### Computed change in volume per atom and distance to the site's neighbours for point defects in crystals that contain indium

Calculated values of change in volume per atom and distance to the site's neighbours for 9 point defects in crystals that contain indium are given below. All runs used PBE+D3(BJ) in the unnamed code.

| crystal | crystal structure | defect | change in volume (%) | mean distance to neighbours (Å) |
|---|---|---|---|---|
| Ga3InSe3S | P3m1 | Cd-doped, +2% biaxial strain in the (0001) plane, cell of 32 atoms | -1.63 | 2.6075 |
| In4TeSe2S | P3m1 | P-doped, cell of 32 atoms | -0.47 | 2.5442 |
| Ga3InS4 | P3m1 | 25% Cl | -0.02 | 2.6156 |
| InTe | R3m | P-doped, cell of 28 atoms | -2.63 | 2.5428 |
| GaIn3Se2S2 | P3m1 | Br-doped, cell of 32 atoms | 1.47 | 2.8569 |
| AlInSe2 | Cm | 11.1% Zn | -0.90 | 2.6080 |
| Ga3InTe2Se2 | P3m1 | Cd-doped, cell of 32 atoms | -1.22 | 2.6345 |
| In8TeSe6S | Cm | 6.25% Zn | -1.80 | 2.5263 |
| GaInS2 | P-6m2 | 25% Br | 1.10 | 2.8713 |

The distance to the site's neighbours ranged from 2.5263 Å for In8TeSe6S with 6.25% Zn up to 2.8713 Å for GaInS2 with 25% Br. Crystals with a larger distance to the site's neighbours mostly had a larger change in volume per atom as well. Against this tendency, the change in volume per atom of Cd-doped Ga3InTe2Se2 (-1.22 %) was smaller than that of P-doped In4TeSe2S (-0.47 %), even though Cd-doped Ga3InTe2Se2 had the larger distance to the site's neighbours (2.6345 Å against 2.5442 Å). Mean distance to the site's neighbours: 2.7172 Å for the 5 crystals that contain gallium, 2.5553 Å for the others. The change in volume per atom of P-doped In4TeSe2S (-0.47 %) differed clearly from that of P-doped InTe (-2.63 %), even though their distance to the site's neighbours was nearly equal (2.5442 Å and 2.5428 Å).